**Crystals that contain tantalum: Young's modulus, bulk modulus, density and minimum optical phonon frequency**

The table that follows gathers 6 crystals that contain tantalum together with their Young's modulus, bulk modulus, density and minimum optical phonon frequency. The values are not measured but calculated, with PBE as implemented in VASP.

```
crystal    structure  Young's modulus (GPa)  bulk modulus (GPa)  density (g/cm³)  min. optical phonon at Γ (cm⁻¹)
HfTaC2        P4/mmm                    506              282.71             13.5                            157.7
TaCoRhRu        Pmmm                    347              261.35             13.2                            127.5
TaMnAlNi       F-43m                    185              198.11             10.0                            194.2
TaCd2BiO6        R-3                    160              140.56              8.3                            -50.1
Ba2TiTaO6     P4/mmm                    251              163.05              7.3                             97.6
Li2TaNbO6       Pmm2                    160              118.65              5.0                             75.7
```

The density ranges from 5.0 g/cm³ for Li2TaNbO6 to 13.5 g/cm³ for HfTaC2. A higher density goes, in most cases, with a higher bulk modulus. Consider TaCd2BiO6 and Ba2TiTaO6. The density is 8.3 g/cm³ for TaCd2BiO6 and 7.3 g/cm³ for Ba2TiTaO6, so TaCd2BiO6 has the higher density. Its bulk modulus, however, is lower: 140.56 GPa, as against 163.05 GPa. If I take only the 3 crystals that contain oxygen, the mean density comes to 6.9 g/cm³. The remaining crystals give a mean of 12.2 g/cm³.

Measured volumes are usually slightly smaller than those obtained with PBE, so the densities given here are likely slightly too low. A negative frequency in the table below is my shorthand for an imaginary one, and its presence tells us that this form of the structure is unstable. Whether all of these crystals can be synthesised is not something these calculations reveal, and some of them exist only on paper.